Calculated band gaps: crystals that contain calcium

The band gaps in the following table are calculated values. They were obtained with HSE06@PBE in GPAW for 18 crystals that contain calcium. The structures used here come from an earlier relaxation with r2SCAN, not with the method of the present calculations. Keep in mind that the mean atomic mass is given by the formula. It is not an output of the calculations.

| crystal | mean atomic mass (u) | band gap (eV) |
|---|---|---|
| Ba4CaSn5O15 (P4/mmm) | 56.92 | 2.6 |
| SrCaHf2O6 (P4/mmm) | 58.07 | 5.6 |
| Ca4LiB3N6 (Im-3m) | 20.27 | 3.4 |
| CaWO4 (I4_1/a) | 47.99 | 5.9 |
| CaZn2O3 (I-4m2) | 36.47 | 3.2 |
| CaCO3 (Ama2) | 20.02 | 6.7 |
| Ca2H3NO6 (P-62m) | 16.10 | 4.9 |
| CaC2 (C2/m) | 21.37 | 3.6 |
| Ca2SiO4 (P6_3mc) | 24.61 | 4.9 |
| Ca2Br3Cl (Pm) | 59.22 | 6.0 |
| Ca2AsI (P3m1) | 70.49 | 2.8 |
| Ca2AsF (P-3m1) | 43.52 | 0.6 |
| CaF2 (Pnma) | 26.02 | 10.0 |
| Ca3P4 (Fdd2) | 34.88 | 1.6 |
| Ca2SiO4 (Pnma) | 24.61 | 6.0 |
| Ca2PF (P-3m1) | 32.53 | 1.0 |
| Ba2CaWO6 (I4/m) | 59.46 | 4.7 |
| Ca2TaBiO6 (Amm2) | 56.61 | 4.3 |

- If you sort the crystals by band gap, the mean atomic mass column shows no clear pattern.
- Compare CaWO4 and Ca2SiO4 (Pnma). Their band gap is almost equal, at 5.9 eV and 6.0 eV, while the mean atomic mass is 47.99 u for CaWO4 and 24.61 u for Ca2SiO4 (Pnma).
- The largest band gap in the table belongs to CaF2 and the smallest band gap to Ca2AsF.